**Memo on effective hole mass and band gap of crystals that contain magnesium**

I ran LAK calculations in VASP 6.6.1 for 10 crystals that contain magnesium and collected their effective hole mass and band gap in the table below. Before these calculations, all structures had been relaxed with PBE. The mean atomic mass in the table is not a calculated result. It follows directly from the chemical formula.

| crystal | structure | mean atomic mass (u) | hole mass (mₑ) | band gap (eV) |
|---|---|---|---|---|
| MgZn2O3 | Cm | 34 | 0.9 | 2.08 |
| Mg2Zn3O5 | R3m | 32 | 1.0 | 2.04 |
| Mg2Zn5CdTe8 | R3m | 94 | 0.4 | 1.64 |
| Mg2TiGeO6 | R3 | 27 | 1.7 | 3.84 |
| MgS | P6_3mc | 28 | 0.9 | 4.46 |
| MgSe | P6_3mc | 52 | 0.7 | 3.63 |
| Mg2SiGeO6 | R3 | 25 | 2.2 | 5.41 |
| MgO | P6_3mc | 20 | 1.2 | 4.29 |
| Mg3Zn2O5 | R-3m | 28 | 1.3 | 3.13 |
| MgTe | P6_3mc | 76 | 0.5 | 3.25 |

Of all entries, Mg2SiGeO6 shows the largest effective hole mass (2.2 mₑ), while Mg2Zn5CdTe8 shows the smallest effective hole mass (0.4 mₑ). I see a tendency for the mean atomic mass to run against the effective hole mass: where the effective hole mass is larger, the mean atomic mass is mostly lower. One exception is Mg2TiGeO6: its effective hole mass is larger than that of MgO (1.7 mₑ against 1.2 mₑ), yet its mean atomic mass is higher (27 u against 20 u). Crystals that contain oxygen (6 of them) average 1.4 mₑ in effective hole mass, while the remaining ones average 0.6 mₑ.